Calculated data: minimum optical phonon frequency, band gap and mean nearest-neighbour distance of 11 crystals of space group P6_3mc. Method: rev-vdW-DF2. Program: VASP.

```json
[
  {"crystal": "PbCl2", "min. optical phonon at Γ (cm⁻¹)": 24.9, "band gap (eV)": 2.9, "mean nearest-neighbour distance (Å)": 2.92},
  {"crystal": "PbI2", "min. optical phonon at Γ (cm⁻¹)": 15.0, "band gap (eV)": 2.1, "mean nearest-neighbour distance (Å)": 3.25},
  {"crystal": "LaTeCl", "min. optical phonon at Γ (cm⁻¹)": 44.2, "band gap (eV)": 2.1, "mean nearest-neighbour distance (Å)": 3.01},
  {"crystal": "BiSCl", "min. optical phonon at Γ (cm⁻¹)": 19.3, "band gap (eV)": 1.6, "mean nearest-neighbour distance (Å)": 2.80},
  {"crystal": "BiSeCl", "min. optical phonon at Γ (cm⁻¹)": 20.2, "band gap (eV)": 1.2, "mean nearest-neighbour distance (Å)": 2.88},
  {"crystal": "BiTeCl", "min. optical phonon at Γ (cm⁻¹)": 20.3, "band gap (eV)": 1.1, "mean nearest-neighbour distance (Å)": 3.00},
  {"crystal": "Al2TeSe", "min. optical phonon at Γ (cm⁻¹)": 19.0, "band gap (eV)": 0.9, "mean nearest-neighbour distance (Å)": 2.57},
  {"crystal": "MoTeSe", "min. optical phonon at Γ (cm⁻¹)": 26.6, "band gap (eV)": 0.6, "mean nearest-neighbour distance (Å)": 2.61},
  {"crystal": "SnSeS", "min. optical phonon at Γ (cm⁻¹)": 23.3, "band gap (eV)": 0.5, "mean nearest-neighbour distance (Å)": 2.66},
  {"crystal": "GeS", "min. optical phonon at Γ (cm⁻¹)": 46.0, "band gap (eV)": 0.0, "mean nearest-neighbour distance (Å)": 2.48},
  {"crystal": "ReTeS", "min. optical phonon at Γ (cm⁻¹)": 20.4, "band gap (eV)": 0.0, "mean nearest-neighbour distance (Å)": 2.51}
]
```

The series BiSCl 1.6 eV, BiSeCl 1.2 eV, BiTeCl 1.1 eV replaces one element by the next one down its group. The band gap decreases every time. A larger band gap mostly goes with a larger mean nearest-neighbour distance in this table. An example that breaks the trend is BiSCl, whose band gap of 1.6 eV is larger than the 1.1 eV of BiTeCl, but whose mean nearest-neighbour distance of 2.80 Å is smaller than the 3.00 Å of BiTeCl. Al2TeSe and SnSeS do not follow the trend either. The band gap of Al2TeSe (0.9 eV) is larger than that of SnSeS (0.5 eV), but the mean nearest-neighbour distance of Al2TeSe (2.57 Å) is smaller than the mean nearest-neighbour distance of SnSeS (2.66 Å). Mean band gap: 1.8 eV for the 5 crystals that contain chlorine, 0.7 eV for the rest.